### Formation energy and volume per atom in crystals of space group P4/mmm that contain platinum

This table covers 8 crystals of space group P4/mmm that contain platinum. Its columns give the formation energy and volume per atom. The numbers come from SevenNet-l3i5 calculations run in SevenNet. The mean atomic mass was not computed by the program. It is simply worked out from the formula.

| crystal | formation energy (eV/atom) | volume per atom (Å³) | mean atomic mass (u) |
|---|---|---|---|
| CdPt | -0.3322 | 17.6 | 153.7 |
| InPt5As | -0.3598 | 16.9 | 166.4 |
| InPt5Si | -0.5492 | 16.3 | 159.8 |
| AlCuPt2 | -0.7159 | 14.1 | 120.2 |
| Fe2PtIr | -0.1333 | 13.7 | 124.7 |
| Ga2FePt | -0.3138 | 13.4 | 97.6 |
| Fe2NiPt | -0.1827 | 12.6 | 91.4 |
| Ni9PdPt2 | -0.0539 | 12.2 | 85.4 |

There is a tendency in the table. Crystals with a larger volume per atom generally show a higher mean atomic mass. It holds for most crystals, but not necessarily for all. Here is one exception. The volume per atom of CdPt is 17.6 Å³, and that of InPt5As is 16.9 Å³. So CdPt has the larger volume per atom. But the mean atomic mass of CdPt is lower: 153.7 u, compared with 166.4 u for InPt5As. Let us start with the volume per atom. CdPt has the largest volume per atom in the table, at 17.6 Å³. Ni9PdPt2 has the smallest, at 12.2 Å³.